# Table of Young's modulus, mean nearest-neighbour distance and formation energy for crystals that contain lanthanum

We computed the Young's modulus, mean nearest-neighbour distance and formation energy of 17 crystals that contain lanthanum with PET-OMAD-S in UPET. The values are listed below. No calculation is needed for the mean atomic mass, which follows from the formula. Not all of these crystals are necessarily possible to make. Calculations like these cannot settle that, and some are known only on paper.

\begin{tabular}{lrrrrr}
\hline
crystal & structure & Young's modulus (GPa) & mean nearest-neighbour distance (Å) & mean atomic mass (u) & formation energy (eV/atom) \\
\hline
La3TeS2 & I4/mmm & 44.23 & 2.9154 & 101.41 & -1.77 \\
La2ZnPd2Sn & Pc & 53.13 & 2.6827 & 112.46 & -0.79 \\
La3SiI5 & P-1 & 13.55 & 2.9907 & 119.92 & -1.30 \\
SrLaGe4 & P6/mmm & 34.12 & 2.8011 & 86.17 & -0.58 \\
BaLaAl2Si2 & P6mm & 80.64 & 2.7823 & 64.40 & -0.38 \\
LaAg & CsCl type & 24.92 & 3.2612 & 123.39 & -0.34 \\
La4Te3S & Pm-3m & 46.02 & 3.1248 & 121.31 & -1.50 \\
LaTlAsCl & R3m & 25.76 & 2.9585 & 113.42 & -1.22 \\
LiLa3Ag4 & Im-3m & 37.79 & 3.1902 & 106.89 & -0.24 \\
LaSc3As4 & Pm-3m & 89.09 & 2.8225 & 71.68 & -1.28 \\
Sr3Ca4La & Im-3m & 30.81 & 3.8250 & 70.26 & 0.09 \\
LaSc3N4 & Cmmm & 251.32 & 2.2885 & 41.23 & -1.66 \\
LaIn3Si2 & P6/mmm & 15.82 & 2.9405 & 89.92 & 0.02 \\
La6AlInN2 & Fm-3m & 79.35 & 2.7510 & 100.33 & -0.81 \\
LaRu4As12 & Im-3 & 191.87 & 2.4890 & 84.84 & -0.49 \\
CsLaSe2 & R-3m & 37.34 & 3.1694 & 107.44 & -1.69 \\
LiLa3 & Cu3Au type & 25.00 & 3.5191 & 105.92 & 0.00 \\
\hline
\end{tabular}

The Young's modulus is highest for LaSc3N4 (251.32 GPa) and lowest for La3SiI5 (13.55 GPa). In most cases, a larger mean nearest-neighbour distance goes together with a lower Young's modulus. A comparison of LiLa3Ag4 with LaIn3Si2 runs against this tendency: LiLa3Ag4 has a larger mean nearest-neighbour distance (3.1902 Å against 2.9405 Å), and yet its Young's modulus, 37.79 GPa, is higher than the 15.82 GPa of LaIn3Si2.